**Mean nearest-neighbour distance, band gap and energy above the bulk of single layers that contain iodine**

The following table collects calculated mean nearest-neighbour distance, band gap and energy above the bulk for 10 single layers that contain iodine. We obtain them with r2SCAN+rVV10 in VASP.

```
crystal	mean nearest-neighbour distance (Å)	band gap (eV)	energy above the bulk (J/m²)
FeCoPI	2.23	0.00	0.59
MoPI	2.56	0.00	0.85
ZrI2	2.94	0.54	0.23
BiTeI	3.12	1.87	0.23
GeI2	3.00	2.42	0.21
PbIF	2.82	2.72	0.25
CdI2	3.00	2.89	0.19
PbI2	3.23	2.95	0.17
PbIBr	3.10	3.13	0.17
Mg3ICl5	2.54	5.82	0.15
```

The lowest energy above the bulk belongs to Mg3ICl5 (0.15 J/m²), the highest energy above the bulk to MoPI (0.85 J/m²). The energy above the bulk and the band gap tend to move in opposite directions: a higher energy above the bulk usually comes with a smaller band gap. The tendency does not hold for PbIF and ZrI2. Although PbIF has a higher energy above the bulk (0.25 J/m² against 0.23 J/m²), its band gap is larger than that of ZrI2 (2.72 eV against 0.54 eV).